## Crystals that contain tantalum: calculated Fermi velocity, mean nearest-neighbour distance, density and density of states near the Fermi level

For this part of the work we calculated the Fermi velocity, mean nearest-neighbour distance, density and density of states near the Fermi level of 9 crystals that contain tantalum, using optB88-vdW as implemented in VASP 6.6.1, and the results are collected in the table below.

```
crystal   structure  mean Fermi velocity (×10⁵ m/s)  mean nearest-neighbour distance (Å)  density (g/cm³)  DOS within 0.2 eV of the Fermi level (states/eV per atom)
TaS2            R3m                            2.48                                 2.49             6.85                                                       0.81
LuYZrTa        Pmm2                            2.52                                 3.10             9.20                                                       0.98
TiTaW2      Heusler                            5.18                                 2.78            14.99                                                       1.21
Ta2H           C2/m                            5.33                                 1.93            15.64                                                       0.53
TaAl3          Cmmm                            5.46                                 2.74             6.59                                                       0.50
TaIr3    Cu3Au type                            6.01                                 2.78            20.69                                                       0.37
TaW2Mo         Pmmm                            7.47                                 2.77            16.25                                                       0.42
TaMo      CsCl type                            7.95                                 2.80            13.66                                                       0.61
TaC       rock salt                            9.29                                 2.24            14.22                                                       0.33
```

The highest density of states near the Fermi level in the table belongs to TiTaW2 (1.21 states/eV per atom), and the lowest to TaC (0.33 states/eV per atom). The table suggests that a higher Fermi velocity goes, more often than not, with a lower density of states near the Fermi level. This tendency does not hold everywhere. TiTaW2 has a higher Fermi velocity than TaS2 (5.18 ×10⁵ m/s against 2.48 ×10⁵ m/s), yet its density of states near the Fermi level of 1.21 states/eV per atom is higher than the 0.81 states/eV per atom of TaS2.